## Computed mean nearest-neighbour distance and surface energy across films that contain copper

Below are the mean nearest-neighbour distance and surface energy for 15 films that contain copper, calculated with PET-MAD-S 1.6 as implemented in UPET 0.3.1.

| crystal | crystal structure | film | mean nearest-neighbour distance (Å) | surface energy (J/m²) |
|---|---|---|---|---|
| CuAu2(001) | C2/c | 11.4 Å | 2.71 | 1.00 |
| ThCu2(11-20) | P6/mmm | 10.8 Å | 2.65 | 1.47 |
| CuPtSn2(10-10) | P-3m1 | 10.6 Å | 2.63 | 0.95 |
| MgCuSn(110) | half-Heusler | 6.5 Å | 2.62 | 1.08 |
| AlCu3(100) | Pmmn | 6.4 Å | 2.55 | 1.63 |
| Mg3Cu5(010) | Amm2 | 6.0 Å | 2.55 | 1.43 |
| TiCu(100) | P4/nmm | 6.3 Å | 2.55 | 2.35 |
| Al3CuAg(11-20) | P3m1 | 6.4 Å | 2.54 | 1.03 |
| Cu3Pt2(10-11) | R-3m | 9.2 Å | 2.51 | 1.90 |
| TiCuGe(100) | Cmcm | 7.5 Å | 2.49 | 1.88 |
| Al5Cu3Ru2(100) | C2/m | 18.2 Å | 2.48 | 2.30 |
| Al6CuPt2(10-10) | P-3m1 | 14.3 Å | 2.48 | 1.68 |
| InCuSe2(110) | I-42d | 8.2 Å | 2.42 | 0.42 |
| Cu2GeSe3(010) | Imm2 | 5.8 Å | 2.34 | 0.31 |
| InCuO2(11-20) | P6_3/mmc | 5.0 Å | 1.88 | 1.11 |

CuAu2(001) has the largest mean nearest-neighbour distance in the table at 2.71 Å, while InCuO2(11-20) has the smallest at 1.88 Å. In this table the mean nearest-neighbour distance and the surface energy show no clear relation to each other. Despite a very similar mean nearest-neighbour distance, 2.55 Å and 2.54 Å, the surface energy of TiCu(100) (2.35 J/m²) is clearly different from that of Al3CuAg(11-20) (1.03 J/m²).